Calculated values of the elastic constant C12, minimum optical phonon frequency and elastic constant C44 are presented for 19 crystals of space group R3m. The calculations were carried out with UPET 0.3.1 at the PET-OMat-S level.

```
crystal	C12 (GPa)	min. optical phonon at Γ (cm⁻¹)	C44 (GPa)
Sr3VMnO8	48	-79.63	26.45
PbSnS3	18	15.28	2.67
In5Sb4As	29	20.32	14.74
GaIn4As3N2	72	29.29	22.68
HfSi3Ge2C2	52	40.08	13.66
KYBr2Cl2	35	45.34	11.60
Al2Ga2PdGe	71	48.25	16.84
CdCuS2	49	51.79	12.11
TaSi7C8	96	59.85	85.84
Co2PdRuSi8	105	60.33	57.21
NiGeTeS	44	69.97	38.35
TiNi2Cu	111	73.71	39.93
Ta3VCrC5	170	75.87	189.83
ScTaPd2Si2	109	81.46	42.23
Nb4CrCN4	129	83.37	142.54
Sc2AlIn2N5	123	87.84	102.36
Nb3V3Ru2	156	133.78	92.14
MgGeN2	84	145.63	55.80
TaAlSiC	110	154.22	72.41
```

A higher elastic constant C44 is, for the most part, accompanied by a higher elastic constant C12. One exception is TaSi7C8 relative to TiNi2Cu. The elastic constant C44 is 85.84 GPa for TaSi7C8 and 39.93 GPa for TiNi2Cu, but the elastic constant C12 of TaSi7C8, 96 GPa, is lower than the 111 GPa of TiNi2Cu. The tendency is broken too by NiGeTeS relative to HfSi3Ge2C2: despite the higher elastic constant C44 of NiGeTeS (38.35 GPa, against 13.66 GPa for HfSi3Ge2C2), the elastic constant C12 of NiGeTeS (44 GPa) is lower than that of HfSi3Ge2C2 (52 GPa). A mean elastic constant C44 of 100.86 GPa is obtained for the 5 crystals that contain carbon, as opposed to 38.22 GPa for the rest of the set.

Negative entries in the phonon frequency table denote imaginary frequencies, indicating that the structure is not stable in this form.